So what we're looking at is minimum optical phonon frequency and transverse speed of sound for 8 crystals that contain silicon, all calculated with PBE in GPAW.

| crystal | min. optical phonon at Γ (cm⁻¹) | transverse speed of sound (km/s) |
|---|---|---|
| HfSiO4 (Cmmm) | 147.1 | 4.3 |
| SiGe (Pmma) | 99.0 | 3.8 |
| SiGe (wurtzite) | 71.1 | 3.8 |
| Si3Ge5 (P-43m) | 85.9 | 3.6 |
| RuSi (P2_13) | 157.5 | 3.5 |
| NiMoSi (half-Heusler) | 236.9 | 2.6 |
| VRuSi (half-Heusler) | 199.5 | 2.3 |
| SnSiO4 (C222_1) | 58.2 | 2.3 |

Averaged over the 3 crystals that contain germanium, the transverse speed of sound is 3.7 km/s, while the others come to 3.0 km/s. Knowing the minimum optical phonon frequency of a crystal in this table doesn't really tell you much about its transverse speed of sound.